Listed below are 19 crystals with the Heusler structure together with their mean nearest-neighbour distance, maximum zone-centre phonon frequency without LO shift and bulk modulus, each obtained from an LDA calculation in VASP.

| crystal | mean nearest-neighbour distance (Å) | max. phonon at Γ, no LO shift (cm⁻¹) | bulk modulus (GPa) |
|---|---|---|---|
| MnCo2Si | 2.3872 | 334 | 261.7 |
| TiNbRu2 | 2.6629 | 218 | 258.6 |
| MnCo2Ge | 2.4283 | 280 | 246.3 |
| TiNbMo2 | 2.7182 | 279 | 219.4 |
| Ti2MnCr | 2.5392 | 280 | 197.8 |
| Al2CuIr | 2.5677 | 326 | 195.5 |
| TiAlNi2 | 2.5003 | 336 | 194.4 |
| MnCrGe2 | 2.5138 | 237 | 190.7 |
| Ni2AuSn | 2.6220 | 204 | 189.9 |
| AgAuPd2 | 2.7087 | 192 | 189.2 |
| MnCrAl2 | 2.5310 | 350 | 167.5 |
| HgPd2Sb | 2.8255 | 123 | 149.4 |
| LiPd2Sn | 2.6844 | 366 | 138.5 |
| LiAlAu2 | 2.6658 | 387 | 124.2 |
| LiAlAg2 | 2.6707 | 378 | 96.3 |
| Mg2CdCu | 2.8010 | 249 | 70.7 |
| NaLi2As | 2.7159 | 341 | 40.1 |
| Li2MgIn | 2.8278 | 347 | 36.7 |
| Li2MgTl | 2.8408 | 333 | 34.6 |

The largest mean nearest-neighbour distance in the table belongs to Li2MgTl (2.8408 Å). The smallest mean nearest-neighbour distance belongs to MnCo2Si (2.3872 Å). On balance, a higher bulk modulus goes with a smaller mean nearest-neighbour distance in this set. TiNbMo2 and MnCrAl2 illustrate an exception: the bulk modulus of TiNbMo2 (219.4 GPa) is higher than that of MnCrAl2 (167.5 GPa), but the mean nearest-neighbour distance of TiNbMo2 (2.7182 Å) is larger than that of MnCrAl2 (2.5310 Å).